We calculate the volume per atom and density of 9 crystals of space group Ama2 with PET-OMAD-S, using UPET 0.3.1, and collect the results in the table below. Unlike the other columns, the mean atomic mass comes directly from the formula rather than from the calculations.

```
crystal,volume per atom (Å³),mean atomic mass (u),density (g/cm³)
Ta2PtW,16.407,185.20,18.7
GaInAg2Te4,31.874,113.84,5.9
ZnAu2SnSe4,25.652,111.74,7.2
Cu2AuSn,15.661,110.69,11.7
ZnGeAs2,22.545,71.96,5.3
MgGa2SiAs4,23.203,61.44,4.4
SiGe,21.243,50.36,3.9
AlGaIn2N4,13.082,47.80,6.1
SiC,11.026,20.05,3.0
```

The density ranges from 3.0 g/cm³ for SiC to 18.7 g/cm³ for Ta2PtW. The mean atomic mass mostly increases along with the density: a higher density usually comes with a higher mean atomic mass. The tendency does not hold for Cu2AuSn and GaInAg2Te4. With a density of 11.7 g/cm³, Cu2AuSn exceeds GaInAg2Te4 (5.9 g/cm³) in this respect, but its mean atomic mass of 110.69 u is lower than that of GaInAg2Te4, which is 113.84 u. GaInAg2Te4 is less dense than Cu2AuSn despite its heavier atoms. The reason lies in the volume per atom, 31.874 Å³ for GaInAg2Te4 against 15.661 Å³ for Cu2AuSn, which more than offsets the extra mass because density equals mean atomic mass over volume per atom. AlGaIn2N4 also departs from the trend. It has the higher density (6.1 g/cm³ against 5.3 g/cm³ for ZnGeAs2), yet its mean atomic mass is lower (47.80 u against 71.96 u). Compared with AlGaIn2N4, ZnGeAs2 has heavier atoms but also more room per atom (22.545 Å³ against 13.082 Å³). Because density is the mean atomic mass divided by the volume per atom, the larger volume makes ZnGeAs2 the less dense of the two. Crystals that contain silicon, 3 in number, reach a mean density of 3.8 g/cm³, while the others reach 9.2 g/cm³.